Using VASP at the r2SCANh level, we obtain the band gaps for 6 crystals that contain oxygen. The table below summarizes them. A relaxation with HSE06 precedes these calculations and fixes the crystal structures. The column of mean atomic masses follows from the formulas and owes nothing to the calculations.

| crystal | structure | mean atomic mass (u) | band gap (eV) |
|---|---|---|---|
| GeO2 | I-42d | 34.9 | 5.514 |
| VAgO3 | R-3 | 41.4 | 2.551 |
| Ca2HfTiO6 | P4/mmm | 40.3 | 3.005 |
| Ba2HfTiO6 | P4/mmm | 59.7 | 3.076 |
| Sr2HfTiO6 | P4/mmm | 49.8 | 3.119 |
| KNbO3 | P4mm | 36.0 | 2.798 |

The band gap spans a range from 2.551 eV for VAgO3 to 5.514 eV for GeO2. The data reveal no systematic link between the mean atomic mass and the band gap. Replacing one element by the next heavier member of its group does not shift the band gap consistently: Ca2HfTiO6 3.005 eV, Sr2HfTiO6 3.119 eV, Ba2HfTiO6 3.076 eV.